## Crystals that contain iron: calculated Fermi velocity and net spin moment per atom

Using VASP with rSCAN, Fermi velocity and net spin moment per atom were calculated for 9 crystals that contain iron. The table gives the results. Before these calculations, all structures had been relaxed using PBEsol.

| crystal | mean Fermi velocity (×10⁵ m/s) | net moment per atom (μB) |
|---|---|---|
| HfFeNO (R3m) | 1.704 | 0.75 |
| FeAs (NiAs type) | 2.887 | 0.80 |
| FePd2Ir (Heusler) | 2.689 | 0.96 |
| FeCuPt2 (P4/mmm) | 4.159 | 1.04 |
| FeCoPd2 (Heusler) | 2.081 | 1.44 |
| FeCoNi2 (F-43m) | 2.790 | 1.48 |
| Fe2PdPt (Pmmm) | 4.902 | 1.72 |
| MnFe3 (P4/mmm) | 3.166 | 1.91 |
| FeCo (CsCl type) | 6.123 | 2.38 |

The Fermi velocity ranges from 1.704 ×10⁵ m/s for HfFeNO to 6.123 ×10⁵ m/s for FeCo. Crystals with a larger net spin moment per atom mostly have a higher Fermi velocity as well, though not in every case. Compare FeCoPd2 with FeAs. The net spin moment per atom of FeCoPd2 is 1.44 μB, that of FeAs 0.80 μB, and yet the Fermi velocity of FeCoPd2 (2.081 ×10⁵ m/s) is lower than that of FeAs (2.887 ×10⁵ m/s). Likewise for FeCoNi2 against FeCuPt2: the net spin moment per atom of FeCoNi2 is larger, 1.48 μB against 1.04 μB, yet its Fermi velocity is lower, 2.790 ×10⁵ m/s against 4.159 ×10⁵ m/s.